The table below lists the band gap, electron affinity and effective electron mass of 12 single layers, all calculated with MS2 in GPAW.

| crystal | band gap (eV) | electron affinity (eV) | electron mass (mₑ) |
|---|---|---|---|
| CdI2 | 2.9 | 3.70 | 0.479 |
| GeI2 | 2.3 | 3.65 | 0.246 |
| SnI2 | 2.2 | 3.77 | 0.279 |
| SnS2 | 2.1 | 5.00 | 0.385 |
| WS2 | 1.9 | 3.93 | 0.305 |
| PbS | 1.8 | 2.72 | 0.163 |
| SnS | 1.7 | 3.17 | 0.210 |
| ZrS2 | 1.5 | 5.23 | 0.535 |
| SnSeS | 1.4 | 5.04 | 0.346 |
| WTe2 | 1.2 | 3.60 | 0.305 |
| HfSeS | 1.0 | 5.04 | 0.393 |
| Sc2Te2Se | 1.0 | 4.68 | 0.520 |

There is a general tendency for the electron affinity to be larger in crystals whose effective electron mass is larger. The tendency does not hold for every pair. CdI2 has the larger effective electron mass (0.479 mₑ against 0.346 mₑ for SnSeS), yet its electron affinity of 3.70 eV is smaller than that of SnSeS, at 5.04 eV. The comparison of Sc2Te2Se with HfSeS yields an exception too, because the effective electron mass of Sc2Te2Se is larger (0.520 mₑ against 0.393 mₑ) and yet its electron affinity is smaller, 4.68 eV as opposed to 5.04 eV for HfSeS.